The following table gives calculated values for the minimum optical phonon frequency, volume per atom, effective electron mass and formation energy of 14 crystals of 5 elements. All values come from PBE calculations performed in VASP 6.6.1.

```
crystal       structure  min. optical phonon at Γ (cm⁻¹)  volume per atom (Å³)  electron mass (mₑ)  formation energy (eV/atom)
LaTiAlGeO6        F-43m                           -198.7                11.323                0.45                     -2.6723
KLaMgMoO6         F-43m                           -190.2                12.541                1.05                     -2.5179
Na2ZrAlBO6          R3m                           -182.7                13.299                0.49                     -2.5151
KLaMgTeO6         F-43m                           -173.3                12.738                0.39                     -2.1513
SrLaTlWO6         F-43m                           -160.6                16.096                0.65                     -2.4461
KNaNbSbO6          Pmmm                           -138.6                12.716                0.29                     -2.0354
BaSrZrHfO6         Pmmm                            -91.6                14.645                0.51                     -3.3431
BaSrHfSnO6         Pmmm                            -67.8                14.331                0.35                     -2.8041
BaCaYPO6          F-43m                            -55.9                12.564                0.94                     -2.7426
K2ZrAlBO6           R3m                            -50.8                14.593                0.51                     -2.5828
CsTlPtBr3Cl3        R3m                             11.2                33.333                0.75                     -0.9862
CsKPtBr3Cl3         R3m                             15.8                33.127                0.75                     -1.1903
CuAg2TeS3I           Cm                             26.5                25.366                0.25                     -0.1041
CuAg2TeS3Br          Cm                             31.9                24.441                0.26                     -0.1585
```

Among the crystals in the table, CuAg2TeS3Br has the highest minimum optical phonon frequency, at 31.9 cm⁻¹, while LaTiAlGeO6 has the lowest, at -198.7 cm⁻¹. A larger volume per atom is usually accompanied by a higher minimum optical phonon frequency in this table.

An exception is SrLaTlWO6 compared with BaCaYPO6. Its volume per atom is larger: 16.096 Å³ versus 12.564 Å³. Its minimum optical phonon frequency is lower: -160.6 cm⁻¹ versus -55.9 cm⁻¹. KLaMgTeO6 and BaCaYPO6 have nearly the same volume per atom, 12.738 Å³ and 12.564 Å³, yet their minimum optical phonon frequencies differ clearly, at -173.3 cm⁻¹ and -55.9 cm⁻¹. Imaginary frequencies are listed in the table as negative numbers by convention, and their presence shows that the structure, as considered here, is not stable.